The table below lists the calculated formation energy, transverse speed of sound and shear modulus of 13 crystals that contain cobalt. All values were obtained with r2SCAN in the unnamed code.

| crystal | structure | formation energy (eV/atom) | transverse speed of sound (km/s) | shear modulus (GPa) |
|---|---|---|---|---|
| LiCoIrSi | P3m1 | -0.504 | 3.48 | 129.85 |
| Co2IrSn3 | Cmmm | -0.045 | 2.79 | 81.15 |
| Sc2GaCo | P4/mmm | -0.552 | 3.19 | 53.40 |
| NbCo4Mo | C2/m | 0.107 | 2.83 | 73.69 |
| TiCo6W | P-6m2 | -0.007 | 3.64 | 144.21 |
| Al3CoNiPt | P4mm | -0.721 | 3.07 | 82.25 |
| CoPtCl6 | R-3 | -0.714 | 2.34 | 25.43 |
| CoSi2 | I4/mmm | 0.021 | 4.04 | 88.77 |
| Ti3Co4Ag | R-3m | -0.144 | 2.58 | 52.37 |
| MnCoIrGe | F-43m | -0.363 | 2.56 | 79.38 |
| LiAl2Co | Heusler | -0.320 | 4.39 | 78.17 |
| CoRuMo2 | P4/mmm | 0.146 | 3.40 | 123.61 |
| FeCo2Pb | Heusler | 0.275 | 2.27 | 58.32 |

Within this set, shear modulus and formation energy vary without an evident link. Among these crystals, FeCo2Pb has the highest formation energy, at 0.275 eV/atom, and Al3CoNiPt the lowest, at -0.721 eV/atom.